**Elastic constant C44, elastic constant C11 and transverse speed of sound across crystals that contain tantalum**

This table holds elastic constant C44, elastic constant C11 and transverse speed of sound for 7 crystals that contain tantalum, all calculated in SevenNet at the SevenNet-0 level.

```
crystal     structure  C44 (GPa)  C11 (GPa)  transverse speed of sound (km/s)
YTaSi2O8          I-4         64        349                             3.678
Ba2TaAlO6       Fm-3m        117        217                             3.321
TiTa3Cr2C6         P3         47        236                             2.153
TaCoW2          F-43m         55        319                             1.574
TaW2Mo        Heusler         31        314                             1.420
TaCuW2           P4mm         45        258                             1.353
TiTaW2           P4mm         13        246                             1.205
```

The highest transverse speed of sound in the table belongs to YTaSi2O8 (3.678 km/s), the lowest to TiTaW2 (1.205 km/s). Transverse speed of sound and elastic constant C44 tend to rise together: where transverse speed of sound is higher, elastic constant C44 is usually higher. YTaSi2O8 and Ba2TaAlO6 go against this tendency. YTaSi2O8 has the higher transverse speed of sound (3.678 km/s against 3.321 km/s), yet its elastic constant C44 is lower: 64 GPa against 117 GPa.

These calculations do not show whether every one of these crystals can be made. Some exist only on paper.